The table covers 8 crystals of space group R-3c. Its columns give the effective electron mass and minimum direct gap, computed with PBE in SIESTA. The calculations used structures already relaxed with a different method, PBEsol.

```
crystal  electron mass (mₑ)  minimum direct gap (eV)
Ga2S3                 0.075                     0.71
In2S3                 0.077                     0.75
Ga2O3                 0.223                     2.91
Al2O3                 0.382                     6.13
Al2S3                 0.462                     2.76
GaBO3                 0.572                     4.13
AlBO3                 0.911                     5.99
Sc2O3                 1.596                     4.29
```

- Of all the crystals here, Al2O3 has the largest minimum direct gap: 6.13 eV. At the other end sits Ga2S3, with 0.71 eV.
- Compare the effective electron mass with the minimum direct gap. In most cases the crystal whose effective electron mass is larger also has the larger minimum direct gap.
- GaBO3 is an exception. Its effective electron mass is larger than that of Al2O3 (0.572 mₑ against 0.382 mₑ). Yet its minimum direct gap is smaller: 4.13 eV against 6.13 eV.